Results for crystals of four elements: shear modulus, bulk modulus and density

The table lists the shear modulus, bulk modulus and density of 15 crystals of four elements, calculated with MACE-MPA-0+D3(BJ) in MACE 0.3.16.

| crystal | shear modulus (GPa) | bulk modulus (GPa) | density (g/cm³) |
|---|---|---|---|
| BaSrZr2O6 (Cmcm) | 78.96 | 150 | 5.702 |
| Y2TaNbO8 (C2) | 68.31 | 151 | 6.417 |
| BaCaSb4O12 (P-31m) | 50.81 | 97 | 5.357 |
| K3Ca2SbO6 (Fddd) | 48.80 | 78 | 3.836 |
| AlGaInP3 (C222) | 39.19 | 87 | 3.822 |
| Al4GaIn5P10 (Pm) | 35.90 | 83 | 3.844 |
| AlGa2SbAs2 (Imm2) | 29.23 | 66 | 4.915 |
| GaIn3AsP3 (Pm) | 28.41 | 70 | 4.805 |
| GaIn5As2P4 (Pm) | 26.77 | 68 | 4.915 |
| Cs3TaNb2O9 (P4mm) | 18.41 | 63 | 5.389 |
| GeSnSe2S2 (Pm) | 17.92 | 35 | 5.080 |
| Cr2SiGeTe6 (R3) | 17.76 | 29 | 6.010 |
| BiSbTe2Se (Pm) | 16.54 | 34 | 7.092 |
| GaInTeSe (P-3m1) | 12.17 | 22 | 5.482 |
| MgZnI2Br2 (Pmm2) | 8.22 | 15 | 4.217 |

Of all entries, the shear modulus is highest for BaSrZr2O6, at 78.96 GPa, and lowest for MgZnI2Br2, at 8.22 GPa. Where the bulk modulus is higher, the shear modulus is usually higher too. The trend does not hold for Y2TaNbO8 compared with BaSrZr2O6. With a bulk modulus of 151 GPa against 150 GPa, Y2TaNbO8 still has the lower shear modulus, 68.31 GPa against 78.96 GPa. Crystals that contain oxygen, 5 in total, average 53.06 GPa in shear modulus. The remaining crystals average 23.21 GPa.